# Worked example: Young's modulus, Debye temperature, volume per atom and elastic constant C11 of crystals of space group R-3m

All the values in the table below come from calculations, not measurements: MACE-MPA-0 in MACE was used to work out the Young's modulus, Debye temperature, volume per atom and elastic constant C11 of 14 crystals of space group R-3m.

```
crystal      Young's modulus (GPa)  elastic Debye temperature (K)  volume per atom (Å³)  C11 (GPa)
ZnPbTe2                       29.2                         129.27                  29.2         55
ZnCoTe2                       65.1                         219.29                  21.2        102
GeSnS2                        68.4                         276.79                  22.6         95
CuRu                         208.9                         388.29                  13.2        355
AlIn3Cd2O8                   131.8                         390.86                  13.5        215
Hf5B4N                       247.4                         403.08                  13.8        281
Al2FeCo4Mo                   169.3                         416.79                  12.1        356
HfGeO4                       213.2                         469.70                  10.1        333
Ga2In3N5                     227.9                         490.49                  11.7        308
ZrHfO4                       247.1                         500.80                  11.2        359
Zr2Hf2SnO10                  250.3                         508.88                  11.2        370
Y3AlN4                       216.6                         548.78                  13.2        299
TiTaB2                       343.0                         571.58                  11.8        409
TaNbB2                       470.8                         625.40                  12.2        526
```

There is a tendency here: the higher the Debye temperature, the higher the elastic constant C11. It does not hold for every pair. Not every pair follows this. The elastic constant C11 of Y3AlN4 (299 GPa) is lower than that of Al2FeCo4Mo (356 GPa), even though Y3AlN4 has a higher Debye temperature, 548.78 K against 416.79 K.

Of the crystals in the table, TaNbB2 has the highest elastic constant C11, at 526 GPa, and ZnPbTe2 has the lowest, at 55 GPa. The 3 crystals that contain boron have a mean elastic constant C11 of 405 GPa, while the rest have a mean of 259 GPa. It is worth remembering that not all of these crystals need to be makeable, and calculations of this kind cannot tell us which are. Some exist only on paper.